For 9 crystals that contain barium, the density and volume per atom were calculated with LDA using VASP, and the results are given below. The mean atomic mass is taken from the formula, so it is not an output of the calculations.

| crystal | density (g/cm³) | mean atomic mass (u) | volume per atom (Å³) |
|---|---|---|---|
| Ba3Sr (Fm-3m) | 3.93 | 125 | 52.7 |
| BaTe (rock salt) | 5.37 | 132 | 41.0 |
| BaSn5 (P6/mmm) | 7.15 | 122 | 28.3 |
| Ba2V3Tl5O12 (P-42m) | 4.82 | 75 | 25.7 |
| BaO (P6_3/mmc) | 5.30 | 77 | 24.0 |
| BaC2 (C2/c) | 4.04 | 54 | 22.1 |
| BaF3 (I4/mmm) | 5.75 | 49 | 14.0 |
| Ba2YCu3O6 (P4/mmm) | 6.43 | 54 | 14.0 |
| BaLiF3 (cubic perovskite) | 5.63 | 40 | 11.9 |

The volume per atom and the mean atomic mass tend to rise together: a larger volume per atom usually goes with a higher mean atomic mass. Compared with BaTe, Ba3Sr has a larger volume per atom (52.7 Å³ against 41.0 Å³) but a lower mean atomic mass (125 u against 132 u), which runs against the trend.